We calculate density, minimum direct gap and mean nearest-neighbour distance for 10 crystals that contain mercury with PBEsol, running VASP 6.6.1, and list the results below. The mean atomic mass follows from the formula of each crystal and is no output of the calculations.

| crystal | structure | density (g/cm³) | minimum direct gap (eV) | mean atomic mass (u) | mean nearest-neighbour distance (Å) |
|---|---|---|---|---|---|
| KHgF3 | cubic perovskite | 5.32 | 2.960 | 59 | 2.4497 |
| Mg3Zn2HgO6 | C2 | 5.47 | 0.937 | 42 | 1.9951 |
| Zn4HgSeS4 | R3m | 5.29 | 0.874 | 67 | 2.3517 |
| Cd4HgS5 | Cm | 5.39 | 0.647 | 81 | 2.5274 |
| HgSe | P3_221 | 9.14 | 0.622 | 140 | 2.5497 |
| Zn3HgSe4 | Cm | 6.18 | 0.450 | 89 | 2.4682 |
| Cd7HgSe8 | Cm | 5.93 | 0.312 | 101 | 2.6375 |
| MgHgTe2 | P3m1 | 5.86 | 0.264 | 120 | 2.8002 |
| MgHgSe2 | P3m1 | 5.76 | 0.252 | 96 | 2.6014 |
| MgCdHgSe3 | P3m1 | 5.72 | 0.208 | 96 | 2.6100 |

The density is highest for HgSe (9.14 g/cm³) and lowest for Zn4HgSeS4 (5.29 g/cm³). The density and the mean atomic mass tend to rise together here: a higher density usually comes with a higher mean atomic mass. Not every pair follows the pattern. For Mg3Zn2HgO6 and Zn4HgSeS4, the densities are 5.47 g/cm³ and 5.29 g/cm³, so Mg3Zn2HgO6 has the higher density, yet the mean atomic masses are 42 u and 67 u, and the mean atomic mass of Mg3Zn2HgO6 is the lower one. Zn4HgSeS4 has heavier atoms than Mg3Zn2HgO6 and still comes out less dense. Its atoms take up 21.025 Å³ each, against 12.647 Å³ in Mg3Zn2HgO6. Since density is mean atomic mass over volume per atom, the extra room decides the comparison.